Gold-doped crystals that contain oxygen: calculated gap between filled and empty levels, distance to the site's neighbours and change in volume per atom

We report the gap between filled and empty levels, distance to the site's neighbours and change in volume per atom of 11 gold-doped crystals that contain oxygen, calculated at the PBEsol level with the unnamed plane-wave code.

```json
[
  {"crystal": "LiNbO3", "crystal structure": "R3c", "defect": "Au-doped, cell of 40 atoms", "gap between filled and empty levels (eV)": 2.3, "mean distance to neighbours (Å)": 2.522, "change in volume (%)": 2.80},
  {"crystal": "Ta2O5", "crystal structure": "Cmmm", "defect": "Au-doped, cell of 28 atoms", "gap between filled and empty levels (eV)": 0.7, "mean distance to neighbours (Å)": 1.976, "change in volume (%)": -0.26},
  {"crystal": "GaAgO2", "crystal structure": "R-3m", "defect": "Au-doped, cell of 28 atoms", "gap between filled and empty levels (eV)": 0.6, "mean distance to neighbours (Å)": 2.031, "change in volume (%)": 0.08},
  {"crystal": "SiO2", "crystal structure": "rutile", "defect": "Au-doped, cell of 48 atoms", "gap between filled and empty levels (eV)": 0.5, "mean distance to neighbours (Å)": 1.992, "change in volume (%)": 3.58},
  {"crystal": "Mg5ZnO6", "crystal structure": "Amm2", "defect": "Au-doped, cell of 48 atoms", "gap between filled and empty levels (eV)": 0.4, "mean distance to neighbours (Å)": 2.236, "change in volume (%)": 1.65},
  {"crystal": "MgTiGeO5", "crystal structure": "Amm2", "defect": "Au-doped, cell of 48 atoms", "gap between filled and empty levels (eV)": 0.3, "mean distance to neighbours (Å)": 2.297, "change in volume (%)": 1.90},
  {"crystal": "Ca2SnO4", "crystal structure": "Pbam", "defect": "Au-doped, cell of 28 atoms", "gap between filled and empty levels (eV)": 0.1, "mean distance to neighbours (Å)": 2.146, "change in volume (%)": 0.00},
  {"crystal": "MgGeO3", "crystal structure": "R-3", "defect": "Au-doped, cell of 40 atoms", "gap between filled and empty levels (eV)": 0.0, "mean distance to neighbours (Å)": 2.271, "change in volume (%)": 2.51},
  {"crystal": "ZnO", "crystal structure": "wurtzite", "defect": "Au-doped, cell of 36 atoms", "gap between filled and empty levels (eV)": 0.0, "mean distance to neighbours (Å)": 2.236, "change in volume (%)": 1.48},
  {"crystal": "ZnSiO3", "crystal structure": "R-3", "defect": "Au-doped, cell of 40 atoms", "gap between filled and empty levels (eV)": 0.0, "mean distance to neighbours (Å)": 2.141, "change in volume (%)": 2.58},
  {"crystal": "BaNiO3", "crystal structure": "P6_3mc", "defect": "Au-doped, cell of 30 atoms", "gap between filled and empty levels (eV)": 0.0, "mean distance to neighbours (Å)": 2.002, "change in volume (%)": 3.60}
]
```

For the crystals listed, knowledge of the gap between filled and empty levels gives little indication of the change in volume per atom.